Mean nearest-neighbour distance and density of crystals of space group Immm

For this table we took 9 crystals of space group Immm and ran GFN1-xTB calculations in tblite 0.8.0 to get their mean nearest-neighbour distance and density. The mean atomic mass column came from the formulas, not from the calculations.

```
crystal   mean atomic mass (u)  mean nearest-neighbour distance (Å)  density (g/cm³)
Ag8S                     99.45                                 2.58            8.169
Hf2Ti5N7                 49.60                                 2.09            8.664
HfTi4N5                  44.00                                 2.08            7.818
TiRu3O8                  39.92                                 1.87            6.465
ZrTi4N5                  35.27                                 2.08            6.270
Ti2VCN2                  31.12                                 1.98            5.930
TiV2C3                   30.96                                 2.06            5.795
Ti5CN4                   30.74                                 2.08            5.468
Ti3CN2                   30.60                                 2.11            5.396
```

Hf2Ti5N7 stood out with the highest density of the set, 8.664 g/cm³, and Ti3CN2 with the lowest density, 5.396 g/cm³. On the whole, density and mean atomic mass moved together here. Where the density was higher, the mean atomic mass was mostly higher. One exception was Hf2Ti5N7 against Ag8S. Hf2Ti5N7 had the higher density (8.664 g/cm³ against 8.169 g/cm³), yet its mean atomic mass was lower, 49.60 u against 99.45 u. The lower density of Ag8S compared with Hf2Ti5N7 came entirely from volume. Its atoms took up 20.21 Å³ each, against 9.51 Å³ for Hf2Ti5N7, which outweighed their greater mass. Averaged over the 4 crystals that contain carbon, the density came to 5.647 g/cm³, and over the rest to 7.477 g/cm³.